For 12 crystals that contain gallium, maximum zone-centre phonon frequency without LO shift, minimum optical phonon frequency and density of states near the Fermi level were computed at the PBE level using GPAW and are summarized in the table.

| crystal | max. phonon at Γ, no LO shift (cm⁻¹) | min. optical phonon at Γ (cm⁻¹) | DOS within 0.2 eV of the Fermi level (states/eV per atom) |
|---|---|---|---|
| AlGaBiAs (R3m) | 332.93 | 43.18 | 0.1 |
| Ga2InBi3 (I-4m2) | 175.38 | 27.66 | 0.1 |
| NaLaGa8 (C2/m) | 233.51 | 33.92 | 0.2 |
| GaTe (NiAs type) | 184.29 | 64.37 | 0.3 |
| ZnGa2 (P4/mmm) | 188.67 | 44.45 | 0.3 |
| Ga2SbAs (P-4m2) | 228.02 | 61.01 | 0.4 |
| LiGa2Ir (Heusler) | 369.15 | 137.94 | 0.4 |
| AlGa3 (I4/mmm) | 193.45 | 81.24 | 0.4 |
| Sc2GaPt (Heusler) | 219.18 | 41.29 | 0.6 |
| MnGaFePt (F-43m) | 225.77 | 158.74 | 0.7 |
| Ti2AlGa (P4/mmm) | 297.04 | 151.41 | 0.8 |
| Ti2AlGa (Cmmm) | 331.29 | 123.50 | 0.9 |

- Crystals with a higher minimum optical phonon frequency tend to have a higher density of states near the Fermi level.
- For GaTe and Sc2GaPt the trend does not hold: GaTe has the higher minimum optical phonon frequency (64.37 cm⁻¹, 41.29 cm⁻¹ for Sc2GaPt), and its density of states near the Fermi level of 0.3 states/eV per atom is lower than the 0.6 states/eV per atom of Sc2GaPt.
- Another exception concerns MnGaFePt and Ti2AlGa (Cmmm). Although MnGaFePt has the higher minimum optical phonon frequency of the two (158.74 cm⁻¹ against 123.50 cm⁻¹), the density of states near the Fermi level of MnGaFePt is lower (0.7 states/eV per atom against 0.9 states/eV per atom).